The table below lists the density, mean nearest-neighbour distance and formation energy of 10 crystals that contain tungsten, all of which were calculated with PBEsol in VASP 6.6.1.

| crystal | density (g/cm³) | mean nearest-neighbour distance (Å) | formation energy (eV/atom) |
|---|---|---|---|
| Ti2TaWSi4 (Pmm2) | 8.0 | 2.609 | −0.4000 |
| NbW3Si7Ge (Cm) | 9.2 | 2.615 | −0.4376 |
| TiWBC (R3m) | 10.1 | 2.174 | −0.4922 |
| MnCoW2O8 (P2) | 7.8 | 1.894 | −1.8614 |
| YTaW3Mo (R3m) | 14.0 | 2.824 | 0.1040 |
| ZrHf2WN4 (P-3m1) | 12.6 | 2.240 | −1.2359 |
| TaAl4W (Cmmm) | 8.4 | 2.722 | 0.0174 |
| NbAl6W (Cmmm) | 6.0 | 2.688 | −0.2661 |
| BaMnWSnO6 (F-43m) | 7.5 | 2.133 | −2.0380 |
| Ti2CoWSi4 (Pm) | 6.9 | 2.388 | −0.4700 |

The mean nearest-neighbour distance ranges from 1.894 Å for MnCoW2O8, which has the smallest mean nearest-neighbour distance, up to 2.824 Å for YTaW3Mo, which has the largest mean nearest-neighbour distance. The mean nearest-neighbour distance and the formation energy appear to be linked, since a larger mean nearest-neighbour distance generally comes with a higher formation energy in this set. An example that breaks the trend is NbW3Si7Ge, whose mean nearest-neighbour distance of 2.615 Å is larger than the 2.609 Å of Ti2TaWSi4, but whose formation energy of −0.4376 eV/atom is lower than the −0.4000 eV/atom of Ti2TaWSi4.